17 point defects in crystals that contain sulfur with their maximum gap near the Fermi level and maximum shift of a host atom, calculated with PBE+D3(BJ) in VASP 6.6.1.

| crystal | crystal structure | defect | max. gap near the Fermi level (eV) | max. shift of a host atom (Å) |
|---|---|---|---|---|
| Pd3P2S8 | P-3m1 | S-on-Pd antisite, cell of 26 atoms | 1.417 | 0.090 |
| GaInS2 | P-6m2 | Li interstitial, cell of 33 atoms | 1.034 | 0.083 |
| HfSeS | P3m1 | Se vacancy, cell of 26 atoms | 0.928 | 0.297 |
| SbSBr | Pnma | Sb vacancy, cell of 23 atoms | 0.828 | 2.224 |
| Sb2SeSI2 | Pmn2_1 | I vacancy (site 1 of 2), cell of 23 atoms | 0.819 | 0.241 |
| W2Mo2Se3S5 | Pm | Mo-on-W antisite (next to 4 S and 2 Se), cell of 24 atoms | 0.783 | 0.006 |
| WSeS | R3m | S vacancy, cell of 35 atoms | 0.636 | 0.096 |
| WMoSeS3 | P3m1 | S vacancy (site 1 of 3), cell of 23 atoms | 0.576 | 0.060 |
| In2SeS | Cm | S-on-Se antisite (site 2 of 3), cell of 36 atoms | 0.518 | 0.040 |
| In4Se3S | P3m1 | In-on-S antisite, cell of 32 atoms | 0.399 | 0.147 |
| WMoSe2S2 | P-6m2 | Se vacancy, cell of 23 atoms | 0.353 | 0.064 |
| W3MoSe3S5 | P3m1 | Cu interstitial, cell of 37 atoms | 0.327 | 0.236 |
| GaIn3Se3S | P3m1 | In vacancy (next to 1 In and 3 Se), cell of 31 atoms | 0.315 | 1.244 |
| ZnIn2S4 | R3m | Zn vacancy, cell of 27 atoms | 0.263 | 0.214 |
| WMoTeS3 | P3m1 | Mo-on-W antisite, cell of 24 atoms | 0.257 | 0.011 |
| WMo3Se4S4 | Pm | Mo vacancy (site 3 of 3), cell of 23 atoms | 0.211 | 0.510 |
| In4TeSe2S | P3m1 | Se vacancy (site 2 of 2), cell of 31 atoms | 0.208 | 0.262 |

Here, knowing maximum gap near the Fermi level says little about maximum shift of a host atom. Of all entries, the S-on-Pd antisite in Pd3P2S8 has the largest maximum gap near the Fermi level and the Se vacancy in In4TeSe2S the smallest maximum gap near the Fermi level, with 1.417 eV and 0.208 eV. The Sb vacancy in SbSBr and the I vacancy in Sb2SeSI2 have nearly the same maximum gap near the Fermi level (0.828 eV, 0.819 eV) but clearly different maximum shift of a host atom (2.224 Å, 0.241 Å).